Mean nearest-neighbour distance and elastic constant C12 of crystals of three elements

For 13 crystals of three elements, the table gives the mean nearest-neighbour distance and elastic constant C12 as calculated in UPET at the PET-OMat-S level.

| crystal | mean nearest-neighbour distance (Å) | C12 (GPa) |
|---|---|---|
| Ga4InBi5 (R3m) | 2.815 | 24.3 |
| TlGeI3 (R3m) | 2.910 | 6.6 |
| TaVN2 (P-6m2) | 2.137 | 161.3 |
| Fe3PdIr3 (R3) | 2.605 | 118.5 |
| BaSrSn (half-Heusler) | 3.572 | 10.5 |
| GaIn5Sb6 (P3m1) | 2.829 | 28.8 |
| MgSc2N (P6_3/mmc) | 2.482 | 57.7 |
| Si3Ge2C (P3m1) | 2.161 | 52.6 |
| CaMg2P2 (P-3m1) | 2.664 | 37.8 |
| LiAlTe2 (I-42d) | 2.682 | 19.3 |
| MgMnBi (half-Heusler) | 2.858 | 38.2 |
| Cu3Au3Sn2 (P-6m2) | 2.759 | 117.6 |
| LiAg3Cl4 (P-43m) | 2.485 | 25.8 |

The mean nearest-neighbour distance and the elastic constant C12 tend to move in opposite directions: a larger mean nearest-neighbour distance usually comes with a lower elastic constant C12. MgMnBi and LiAlTe2 go against this tendency. MgMnBi has the larger mean nearest-neighbour distance (2.858 Å against 2.682 Å), yet its elastic constant C12 is higher: 38.2 GPa against 19.3 GPa.

TaVN2 and Si3Ge2C have nearly the same mean nearest-neighbour distance, 2.137 Å and 2.161 Å, but clearly different elastic constants C12: 161.3 GPa and 52.6 GPa. Of all entries, BaSrSn has the largest mean nearest-neighbour distance (3.572 Å) and TaVN2 the smallest mean nearest-neighbour distance (2.137 Å).